We calculated the elastic constant C11, elastic constant C12, Young's modulus and maximum zone-centre phonon frequency without LO shift of 15 crystals of space group P3m1 with MACE-MPA-0, using MACE 0.3.16, and collect the results here.

\begin{tabular}{lrrrr}
\hline
crystal & C11 (GPa) & C12 (GPa) & Young's modulus (GPa) & max. phonon at Γ, no LO shift (cm⁻¹) \\
\hline
Zn3CuO4 & 178.22 & 116.60 & 86.18 & 490.97 \\
ZrTaNbO6 & 372.02 & 194.90 & 206.33 & 530.35 \\
AlCuRh & 208.40 & 90.06 & 145.66 & 317.66 \\
InAuSb2 & 68.62 & 38.91 & 27.52 & 164.05 \\
VAlC2 & 290.44 & 206.66 & 152.38 & 771.32 \\
CoNi3SiGe & 287.59 & 207.32 & 124.59 & 337.03 \\
MgZn2HgO4 & 140.86 & 81.36 & 47.93 & 543.86 \\
SiGe7 & 137.51 & 50.21 & 112.59 & 342.65 \\
TiCo6Si3Ge3 & 292.99 & 116.09 & 240.43 & 414.74 \\
AlRhIr & 361.64 & 145.77 & 253.66 & 319.28 \\
Al2Ga6As7N & 108.19 & 66.06 & 74.36 & 648.35 \\
HfCo2Cu & 133.51 & 109.24 & 64.06 & 225.12 \\
AlIn5Pt3 & 120.19 & 70.55 & 66.69 & 207.39 \\
SiGePb & 75.10 & 38.99 & 43.68 & 358.96 \\
Zr5NbC3N3 & 473.31 & 153.45 & 401.96 & 558.15 \\
\hline
\end{tabular}

Crystals with a higher elastic constant C12 mostly have a higher elastic constant C11 as well, though the trend is not strict. One exception is CoNi3SiGe, with an elastic constant C12 of 207.32 GPa and an elastic constant C11 of 287.59 GPa, compared with AlRhIr, with an elastic constant C12 of 145.77 GPa and an elastic constant C11 of 361.64 GPa. Its elastic constant C12 is higher, but its elastic constant C11 is lower. Of all the crystals listed, CoNi3SiGe has the highest elastic constant C12 (207.32 GPa) and InAuSb2 the lowest (38.91 GPa).